# Table of transverse speed of sound and phonon-limited resistivity at 300 K: crystals that contain copper

For 19 crystals that contain copper, the following table gives the transverse speed of sound and phonon-limited resistivity at 300 K. All values were calculated with PBEsol, using the unnamed plane-wave code.

```
crystal,transverse speed of sound (km/s),resistivity from phonons at 300 K (μΩ cm)
Al3Cu (P4/mmm),3.6,4.0
AlCuW (Imma),3.4,28.7
Zr3Al3Cu2Pd (P-62m),3.3,51.7
Al2CuRh3 (P4/mmm),3.3,8.8
TiCuMo (P4/nmm),3.3,12.5
Al5Cu (C2/m),3.1,5.7
AlCu (R-3m),2.8,5.5
Nb3Cu2 (I4/mmm),2.7,19.1
TaCuW2 (P4mm),2.5,15.4
CuIr (WC type),2.4,20.0
Cu2Si (P-62m),2.2,15.5
Cu5Pt3 (R-3m),2.2,8.2
InCuPd2 (I4/mmm),2.2,3.4
TiAlCuW (F-43m),2.1,63.7
InCu2Sn (P-6m2),2.0,5.9
TiCuAg (P3m1),1.9,44.5
CuAg (Pmmn),1.9,2.9
CuAuGe2 (P-3m1),1.7,16.0
InCuAg (half-Heusler),1.3,4.9
```

Ordering the crystals by transverse speed of sound does not bring any evident order to their phonon-limited resistivity at 300 K.